Mean nearest-neighbour distance and formation energy for a set of crystals of three elements

For 9 crystals of three elements, the mean nearest-neighbour distance and formation energy given here were calculated with SevenNet-l3i5, using SevenNet. No calculation enters the mean atomic mass, which is determined by the formula of each crystal.

```
crystal      structure  mean nearest-neighbour distance (Å)  formation energy (eV/atom)  mean atomic mass (u)
Zr4CuHg         P4/mmm                                 3.00                     -0.1335                104.84
GeSnSe2           R-3m                                 2.91                     -0.3231                 87.32
PtRuW2            Pmm2                                 2.75                     -0.1634                165.96
LiAlSi    half-Heusler                                 2.57                     -0.2241                 20.67
MgZn3Se4          P3m1                                 2.50                     -0.8379                 67.04
Li2ZnCl4        spinel                                 2.39                     -1.5582                 31.58
Cu2SnS3             Cc                                 2.33                     -0.3409                 57.00
HfV3N4          P4/mmm                                 2.06                     -1.1583                 48.42
HfTiO4              Pc                                 1.95                     -3.2753                 48.39
```

A tendency can be seen for the mean nearest-neighbour distance to be larger in those crystals whose formation energy is higher. PtRuW2 and GeSnSe2 illustrate that the relation is not strict: PtRuW2 has the higher formation energy of the two (-0.1634 eV/atom against -0.3231 eV/atom), yet the smaller mean nearest-neighbour distance (2.75 Å against 2.91 Å). The formation energy ranges from -3.2753 eV/atom for HfTiO4 to -0.1335 eV/atom for Zr4CuHg.